Table: distance to the site's neighbours, change in volume per atom and density of states near the Fermi level for point defects in crystals that contain silicon

Here we have 15 point defects in crystals that contain silicon. For each one the table gives the distance to the site's neighbours, change in volume per atom and density of states near the Fermi level. These are calculated values, from HSE06 runs in the unnamed plane-wave code.

| crystal | crystal structure | defect | mean distance to neighbours (Å) | change in volume (%) | DOS within 0.4 eV of the Fermi level (states/eV per atom) |
|---|---|---|---|---|---|
| BaSi2 | CdI2 type | 16.7% Na | 3.24 | −1.4 | 0.212 |
| Zr5Si3 | P6_3/mcm | Ga-doped, cell of 32 atoms | 2.94 | 0.5 | 0.369 |
| Nb3Si | Pm-3n | Sn-doped, cell of 32 atoms | 2.94 | 1.7 | 0.852 |
| YSi3 | I4/mmm | 25% Hf | 2.91 | −3.1 | 0.353 |
| Hf3Si2 | P4/mbm | Sn-doped, cell of 30 atoms | 2.84 | 1.8 | 0.507 |
| PtSi | Pnma | 12.5% Zr | 2.76 | 3.3 | 0.278 |
| NiSi2 | fluorite | Bi-doped, cell of 48 atoms | 2.73 | 5.7 | 0.248 |
| Pt2Si | P31m | Ni-doped, cell of 27 atoms | 2.72 | −0.9 | 0.143 |
| Ti10Si3Ge3 | P-62m | Ni-doped, cell of 32 atoms | 2.70 | −0.3 | 0.459 |
| Ti5Si3 | P6_3/mcm | Nb-doped, cell of 48 atoms | 2.62 | 0.3 | 0.406 |
| Ni2Si3 | P6_3/mmc | Al-doped, cell of 30 atoms | 2.50 | 2.4 | 0.218 |
| AlCo2Si2 | P-3m1 | Cd-doped, cell of 45 atoms | 2.46 | 1.5 | 0.251 |
| FeSi | CsCl type | Sn-doped, cell of 32 atoms | 2.45 | 3.1 | 0.082 |
| ZrNi2Si2 | I4/mmm | 10% Ga | 2.34 | 1.0 | 0.407 |
| Nb2Si3C5 | P3m1 | 8.33% Sb | 2.08 | 1.9 | 0.248 |

Look at the distance to the site's neighbours and density of states near the Fermi level columns side by side. No clear trend appears in this set. Sn-doped Nb3Si and YSi3 with 25% Hf have nearly equal distance to the site's neighbours, 2.94 Å and 2.91 Å. Yet for Sn-doped Nb3Si the density of states near the Fermi level is 0.852 states/eV per atom, and for YSi3 with 25% Hf it is 0.353 states/eV per atom.